Crystals that contain carbon: density and formation energy

Here we list density and formation energy for 14 crystals that contain carbon. The calculations used revPBE and were run in VASP 6.6.1. Mean atomic mass comes from the chemical formula, not from the calculations. Whether a crystal can be made is not shown by these calculations. Some entries are known only in theory.

| crystal | structure | density (g/cm³) | formation energy (eV/atom) | mean atomic mass (u) |
|---|---|---|---|---|
| VTlC2 | R3m | 7.67 | 0.931 | 70 |
| Ge5C3 | P-43m | 5.52 | 0.594 | 50 |
| Si2Ge3C3 | R3m | 4.52 | 0.455 | 39 |
| Ge2Sn3C | P3m1 | 5.77 | 0.422 | 86 |
| Si5C3 | P-43m | 2.86 | 0.155 | 22 |
| Si3SnC4 | Amm2 | 4.33 | 0.104 | 31 |
| HfAl2W3C2 | P3m1 | 11.83 | -0.206 | 101 |
| TiAl2W3C2 | P3m1 | 10.39 | -0.247 | 85 |
| HfAlWC | P-6m2 | 11.14 | -0.389 | 100 |
| Nb2SiC | R-3m | 6.44 | -0.401 | 56 |
| V2SiC | R-3m | 5.01 | -0.449 | 35 |
| TiAlWC | P-6m2 | 8.22 | -0.460 | 68 |
| HfMoC | P3m1 | 11.05 | -0.467 | 95 |
| Ti3InC | Pm-3m | 5.76 | -0.564 | 54 |

Among these crystals, the density of HfAl2W3C2 is highest, at 11.83 g/cm³. The density of Si5C3 is lowest, at 2.86 g/cm³. In most cases, the mean atomic mass is higher where the density is higher. This is a tendency, not a rule. Compare TiAlWC and Ge2Sn3C. TiAlWC has the higher density, 8.22 g/cm³ against 5.77 g/cm³. But its mean atomic mass is lower, 68 u against 86 u. Density is mean atomic mass divided by volume per atom. Ge2Sn3C has the heavier atoms. But its volume per atom is 24.6 Å³, while that of TiAlWC is 13.7 Å³. The extra room makes Ge2Sn3C the less dense crystal. Ge2Sn3C and Ti3InC are close in density, with 5.77 g/cm³ and 5.76 g/cm³. Still, their values of mean atomic mass are far apart, 86 u and 54 u.